### Films with (001) faces and their electron affinity, ionisation energy and band gap

For 16 films with (001) faces we calculated the electron affinity, ionisation energy and band gap with PBEsol in VASP, and the table collects those values. One thing to keep in mind: the structures were relaxed beforehand with a different method, PBE.

```
crystal,crystal structure,film,electron affinity (eV),ionisation energy (eV),band gap (eV)
KBr(001),rock salt,13.4 Å,1.609,5.7,4.06
HfO2(001),I4_1/amd,13.2 Å,2.503,6.0,3.47
NaBiO2(001),C2/c,9.6 Å,2.742,4.6,1.86
MgF2(001),Pa-3,7.5 Å,2.848,8.2,5.31
Si3Ge(001),Cmcm,"3.9 Å, H-capped",3.015,5.1,2.05
ZrO2(001),P2_1/c,10.6 Å,3.282,7.2,3.88
PbS(001),rock salt,12.0 Å,3.330,4.6,1.25
In2WO6(001),P4_2/mnm,19.3 Å,3.570,4.8,1.24
Si(001),Cmcm,"12.8 Å, H-capped",3.934,4.4,0.48
GeTe(001),Pnma,4.3 Å,4.037,4.6,0.59
CaMoO4(001),I4_1/a,8.7 Å,4.241,7.5,3.30
SiGeO4(001),P2_1/c,7.0 Å,4.375,7.3,2.88
MgGeO3(001),C2/c,10.3 Å,4.654,6.7,2.02
PdTe2(001),Pa-3,6.8 Å,4.767,4.9,0.17
TiO2(001),I4_1/amd,9.7 Å,4.866,6.3,1.42
ScAl2InO6(001),P2_1/c,10.3 Å,5.265,7.0,1.70
```

The ionisation energy spans from 4.4 eV for Si(001) up to 8.2 eV for MgF2(001). Now compare band gap with ionisation energy: crystals with a larger band gap mostly have a higher ionisation energy too.

Against the trend, KBr(001) has a larger band gap than SiGeO4(001), 4.06 eV against 2.88 eV, and an ionisation energy that is lower, 5.7 eV against 7.3 eV. So two crystals can match in band gap and still differ in ionisation energy: Si3Ge(001) and MgGeO3(001) have 2.05 eV and 2.02 eV, but 5.1 eV and 6.7 eV.